Below are 9 crystals that contain oxygen with their band gap and mean nearest-neighbour distance. Each value was calculated in GPAW with revPBE. The band gaps here come from revPBE. They are usually smaller than measured ones.

```
crystal,band gap (eV),mean nearest-neighbour distance (Å)
BaLaPbPO6 (F-43m),2.7,2.065
NaNbO3 (Amm2),2.4,2.007
HfO2 (P4_2/nmc),4.6,2.086
HfSiO4 (I4_1/amd),5.2,1.737
BPO4 (I-4),7.2,1.495
ZrO2 (rutile),3.6,2.118
WO3 (P-42_1m),1.4,1.796
TiO2 (P6_222),3.3,1.831
Ba2LaPO6 (Fm-3m),4.3,2.079
```

ZrO2 has the largest mean nearest-neighbour distance in the table, 2.118 Å. BPO4 has the smallest mean nearest-neighbour distance, 1.495 Å. The band gap does not follow the mean nearest-neighbour distance in any clear way in these data.